**Table of density, volume per atom, Poisson's ratio and Young's modulus for crystals that contain hafnium**

Using UPET with PET-MAD-S 1.6, the density, volume per atom, Poisson's ratio and Young's modulus were computed for 16 crystals that contain hafnium. The table below summarises the results. It should be kept in mind that calculations of this kind did not establish that each crystal could be prepared, and some existed only in theory.

| crystal | density (g/cm³) | volume per atom (Å³) | Poisson's ratio | Young's modulus (GPa) |
|---|---|---|---|---|
| HfTiN2 (P-6m2) | 10.0 | 10.515 | 0.18 | 447.2 |
| Hf2TaNbN4 (P-6m2) | 12.9 | 11.012 | 0.20 | 438.5 |
| HfTa2CN2 (P3m1) | 14.3 | 11.233 | 0.28 | 311.9 |
| Hf2TiCN2 (Pm) | 10.9 | 11.257 | 0.22 | 392.6 |
| Hf4TiC2N3 (R3m) | 11.9 | 11.593 | 0.21 | 386.2 |
| HfGeN2 (P4/mmm) | 10.0 | 11.625 | 0.28 | 284.5 |
| Hf2TaNbC4 (Imma) | 12.0 | 11.712 | 0.23 | 410.9 |
| HfNbC2 (P4/mmm) | 10.4 | 11.754 | 0.21 | 431.7 |
| ZrHf3N4 (Pm-3m) | 12.1 | 11.757 | 0.26 | 325.2 |
| Zr2Hf2NbC3N2 (Imm2) | 9.5 | 12.132 | 0.22 | 390.3 |
| HfSi2C3 (P3m1) | 6.2 | 12.155 | 0.32 | 198.0 |
| Hf2GeN4 (I-42d) | 9.2 | 12.559 | 0.27 | 252.9 |
| HfTi2VSi4Ge4 (C222) | 6.7 | 14.970 | 0.20 | 231.0 |
| HfSi3Ge2C2 (Cmm2) | 5.6 | 16.039 | 0.35 | 104.3 |
| Hf3Ti3Si4 (Amm2) | 7.9 | 16.596 | 0.21 | 217.1 |
| Hf6Ta (I4/mmm) | 13.7 | 21.753 | 0.32 | 90.2 |

No crystal in the table exceeded HfSi3Ge2C2 in Poisson's ratio (0.35), and none fell below HfTiN2 (0.18). A lower Young's modulus was usually found in the crystals whose Poisson's ratio was higher. This tendency did not hold for Hf2TaNbC4 and HfTi2VSi4Ge4. Although Hf2TaNbC4 had the higher Poisson's ratio (0.23 against 0.20), its Young's modulus of 410.9 GPa was higher than the 231.0 GPa of HfTi2VSi4Ge4. Averaged over the 5 crystals that contain titanium, the Poisson's ratio was 0.20, and over the remaining ones 0.27.